# Crystals of space group Fm-3m: maximum atomic spin moment and density of states near the Fermi level

We calculate the maximum atomic spin moment and density of states near the Fermi level of 14 crystals of space group Fm-3m with PBEsol, running GPAW, and collect the results in this table.

| crystal | max. spin moment of an atom (μB) | DOS within 0.2 eV of the Fermi level (states/eV per atom) |
|---|---|---|
| MnFePd6 | 3.68 | 0.809 |
| La2MnNiS6 | 2.82 | 0.334 |
| Sr2CrFeSe6 | 2.72 | 0.919 |
| Ag6Mo | 2.63 | 0.491 |
| TaFe3 | 2.53 | 0.470 |
| CoNi7 | 1.70 | 1.543 |
| BaSrCr2O6 | 1.54 | 0.714 |
| HfTiBr6 | 1.20 | 0.596 |
| SrRu2PbO6 | 1.13 | 0.507 |
| NaMoF6 | 0.82 | 0.977 |
| Rb2CoF6 | 0.80 | 0.896 |
| Cs2CoF6 | 0.79 | 0.898 |
| Cs2IrCl6 | 0.58 | 0.745 |
| TiCoBi2O6 | 0.42 | 0.353 |

We see no clear link between the density of states near the Fermi level and the maximum atomic spin moment across this table. The mean maximum atomic spin moment is 2.98 μB among the 3 crystals that contain iron and 1.31 μB among the others.